## Computed electron affinity, ionisation energy and band gap for films that contain magnesium

This table contains the electron affinity, ionisation energy and band gap of 8 films that contain magnesium. All values were obtained from calculations with RPBE in GPAW 26.7.0. Prior to these calculations, the crystal structures were relaxed with PBEsol.

| crystal | crystal structure | film | electron affinity (eV) | ionisation energy (eV) | band gap (eV) |
|---|---|---|---|---|---|
| MgTa2O6(001) | P4_2/mnm | 18.4 Å | 4.50 | 7.3 | 2.769 |
| MgCd2O3(11-20) | P3m1 | 5.1 Å | 4.08 | 5.3 | 1.253 |
| Mg2AsCl(11-20) | R3m | 6.5 Å | 3.84 | 4.5 | 0.712 |
| MgCdSe2(110) | I-42d | 10.6 Å | 3.78 | 5.9 | 2.120 |
| MgTe3(100) | P-42_1m | 3.9 Å | 3.68 | 4.7 | 1.017 |
| Mg2Si(110) | antifluorite | 11.2 Å | 3.52 | 3.9 | 0.351 |
| MgZnSe2(11-20) | R3m | 4.1 Å | 3.16 | 6.0 | 2.839 |
| MgWO4(110) | I4_1/amd | 9.5 Å | 3.11 | 7.1 | 4.008 |

Of the crystals in the table, MgWO4(110) has the largest band gap (4.008 eV) and Mg2Si(110) the smallest (0.351 eV). Crystals with a higher ionisation energy tend to have a larger band gap as well, although the relation is not strict. MgTa2O6(001) departs from this tendency: its ionisation energy is higher than that of MgZnSe2(11-20) (7.3 eV against 6.0 eV), yet its band gap is smaller (2.769 eV against 2.839 eV).